**Crystals of three elements: net spin moments per atom**

The table below lists the net spin moments per atom of 8 crystals of three elements, calculated with LDA in GPAW 26.7.0. Before these calculations were made, the crystal structures had been relaxed with a different method, r2SCAN. The mean atomic mass in the table is not a result of the calculations but follows directly from the formula.

```
crystal          structure  mean atomic mass (u)  net moment per atom (μB)
MnCdTe2                 Cm                105.64                     0.000
MnCdSe2                 Cm                 81.32                     0.000
SrRuO3    cubic perovskite                 47.34                     0.198
Cs2MoBr6             Fm-3m                 93.47                     0.222
K3MoI6               Fm-3m                 97.46                     0.300
Fe2TeS6           P4_2/mnm                 47.96                     0.503
FePO4                 Cmcm                 25.14                     0.766
TiMnO3                 R3c                 30.16                     1.000
```

In most cases, a crystal with a larger net spin moment per atom has a lower mean atomic mass, though this should be read as a tendency rather than a strict rule. Looking closely, K3MoI6 and MnCdSe2 do not fit the pattern. The net spin moment per atom is 0.300 μB for K3MoI6 and 0.000 μB for MnCdSe2, while the mean atomic mass is 97.46 u for K3MoI6 and 81.32 u for MnCdSe2, so the mean atomic mass of K3MoI6 is higher. If we separate out the 3 crystals that contain oxygen, their mean net spin moment per atom comes to 0.655 μB, compared with 0.205 μB for the others.